Films with (110) faces, calculated surface energy and density of states near the Fermi level

This table contains 12 films with (110) faces and their surface energy and density of states near the Fermi level, each calculated with r2SCAN+D3(BJ) in the unnamed code.

| crystal | crystal structure | film | surface energy (J/m²) | DOS within 0.2 eV of the Fermi level (states/eV per atom) |
|---|---|---|---|---|
| TaC(110) | rock salt | 11.0 Å | 3.932 | 0.339 |
| TiMoN(110) | I4_1md | 7.4 Å | 3.409 | 0.773 |
| TiSi2(110) | Fddd | 4.1 Å | 2.406 | 0.372 |
| TaNbC2(110) | P4/mmm | 4.5 Å | 2.170 | 0.373 |
| Zr3Si(110) | P4_2/n | 7.7 Å | 2.129 | 0.910 |
| Ti4Al5Ag(110) | P4/mmm | 6.0 Å | 2.033 | 0.996 |
| Zr4AgAu(110) | P4/mmm | 4.6 Å | 1.986 | 1.228 |
| HfCd(110) | P4/nmm | 4.3 Å | 1.647 | 0.959 |
| LaSe(110) | rock salt | 4.3 Å | 1.127 | 1.367 |
| LiAg(110) | CsCl type | 6.7 Å | 0.990 | 0.280 |
| LiAl(110) | Fd-3m | 20.2 Å | 0.988 | 0.155 |
| AgSe(110) | zinc blende | 19.0 Å | 0.458 | 0.851 |

The density of states near the Fermi level varies without clear dependence on the surface energy in this table. Although TaNbC2(110) and Zr3Si(110) differ little in surface energy, with 2.170 J/m² and 2.129 J/m², the density of states near the Fermi level is 0.373 states/eV per atom for TaNbC2(110) and 0.910 states/eV per atom for Zr3Si(110).